# Computed formation energy and density of crystals of space group P4/nmm that contain fluorine

Below are the formation energy and density of 13 crystals of space group P4/nmm that contain fluorine. All values were calculated with PET-MAD-S 1.6 using UPET.

<table>
<tr><th>crystal</th><th>formation energy (eV/atom)</th><th>density (g/cm³)</th></tr>
<tr><td>BaZnNF</td><td>-1.7502</td><td>6.093</td></tr>
<tr><td>BaGaGeF</td><td>-1.8612</td><td>5.571</td></tr>
<tr><td>PbBrF</td><td>-1.9415</td><td>7.530</td></tr>
<tr><td>BaCdSbF</td><td>-2.0437</td><td>6.271</td></tr>
<tr><td>BaCdAsF</td><td>-2.1123</td><td>6.079</td></tr>
<tr><td>CaHgF4</td><td>-2.9527</td><td>6.312</td></tr>
<tr><td>LaTeF</td><td>-3.0664</td><td>6.638</td></tr>
<tr><td>BaIF</td><td>-3.3098</td><td>5.362</td></tr>
<tr><td>CaBrF</td><td>-3.3853</td><td>3.801</td></tr>
<tr><td>SrBrF</td><td>-3.4740</td><td>4.678</td></tr>
<tr><td>BaBrF</td><td>-3.5284</td><td>5.126</td></tr>
<tr><td>CsRbNaScF6</td><td>-3.6187</td><td>4.057</td></tr>
<tr><td>BaClF</td><td>-3.6670</td><td>4.526</td></tr>
</table>

Density and formation energy tend to rise together here: a higher formation energy mostly comes with a higher density. One exception is BaGaGeF: its formation energy is higher than that of LaTeF (-1.8612 eV/atom against -3.0664 eV/atom), yet its density is lower (5.571 g/cm³ against 6.638 g/cm³). The highest density in the table belongs to PbBrF (7.530 g/cm³), the lowest to CaBrF (3.801 g/cm³).